This section reports the surface energy and mean nearest-neighbour distance of 9 films with (10-10) faces. The values were computed at the PBEsol level using GPAW.

| crystal | crystal structure | film | surface energy (J/m²) | mean nearest-neighbour distance (Å) |
|---|---|---|---|---|
| BaTaS3(10-10) | P6_3/mmc | 17.6 Å | 0.3 | 2.6303 |
| Cd(10-10) | hcp | 10.2 Å | 0.5 | 2.9262 |
| Zn(10-10) | hcp | 6.8 Å | 0.8 | 2.5860 |
| Cu5Pt(10-10) | P-3m1 | 9.0 Å | 1.8 | 2.4863 |
| Al3Pt2(10-10) | P-3m1 | 7.3 Å | 2.1 | 2.4683 |
| AlN(10-10) | wurtzite | 5.4 Å | 2.2 | 1.8008 |
| Mg2ZnO3(10-10) | P-3m1 | 10.4 Å | 2.7 | 1.9908 |
| Ru(10-10) | hcp | 9.3 Å | 3.4 | 2.5924 |
| NbW2(10-10) | CdI2 type | 11.7 Å | 3.6 | 2.6397 |

There is no discernible relation between the mean nearest-neighbour distance and the surface energy in these data.